# Calculated elastic constant C33, volume per atom and elastic constant C11 of crystals that contain magnesium

The table lists elastic constant C33, volume per atom and elastic constant C11 for 6 crystals that contain magnesium, calculated with PBE in GPAW.

| crystal | structure | C33 (GPa) | volume per atom (Å³) | C11 (GPa) |
|---|---|---|---|---|
| MgZn2Se2S | I-4m2 | 78.6 | 23.412 | 96.00 |
| MgZnSeS | R3m | 97.2 | 23.328 | 93.92 |
| MgCd3S4 | P3m1 | 87.1 | 25.177 | 79.83 |
| MgCdTe2 | R3m | 57.2 | 35.101 | 55.31 |
| MgPb3 | P-6m2 | 49.2 | 29.511 | 54.73 |
| MgSi3 | P-6m2 | 110.4 | 16.594 | 50.91 |

- Crystals with a larger volume per atom tend to have a lower elastic constant C33.
- An exception is MgCd3S4: its volume per atom is larger than that of MgZn2Se2S (25.177 Å³ against 23.412 Å³), but its elastic constant C33 is higher (87.1 GPa against 78.6 GPa).
- MgSi3 has the smallest volume per atom in the table, at 16.594 Å³. The largest volume per atom, 35.101 Å³, is found for MgCdTe2.